**Elastic constant C11, formation energy and bulk modulus of crystals of space group P4/mmm**

The table lists elastic constant C11, formation energy and bulk modulus for 10 crystals of space group P4/mmm, calculated with PET-MAD-S 1.6 in UPET 0.3.1.

| crystal | C11 (GPa) | formation energy (eV/atom) | bulk modulus (GPa) |
|---|---|---|---|
| Ti4Al5Ag | 202.75 | -0.3795 | 107.13 |
| TiVZn6 | 151.52 | -0.1700 | 107.06 |
| Zr3HfN4 | 377.82 | -1.9640 | 211.69 |
| K2AlF5 | 64.19 | -3.5462 | 36.15 |
| Cs2CuBiI6 | 40.43 | -1.0450 | 20.44 |
| In2TeSe | 64.04 | -0.1590 | 45.68 |
| Ti3Al2W | 168.17 | -0.2973 | 123.79 |
| Zr2TiIn | 142.07 | -0.1777 | 86.90 |
| Cs2AuAsCl6 | 67.12 | -1.2949 | 27.06 |
| Sc2GaN3 | 426.63 | -1.5037 | 204.12 |

Sc2GaN3 has the highest elastic constant C11 in the table, 426.63 GPa. The lowest elastic constant C11, 40.43 GPa, belongs to Cs2CuBiI6. A higher bulk modulus generally goes with a higher elastic constant C11 in this set. In2TeSe departs from this. Its bulk modulus is higher than that of Cs2AuAsCl6 (45.68 GPa against 27.06 GPa), yet its elastic constant C11 is lower (64.04 GPa against 67.12 GPa).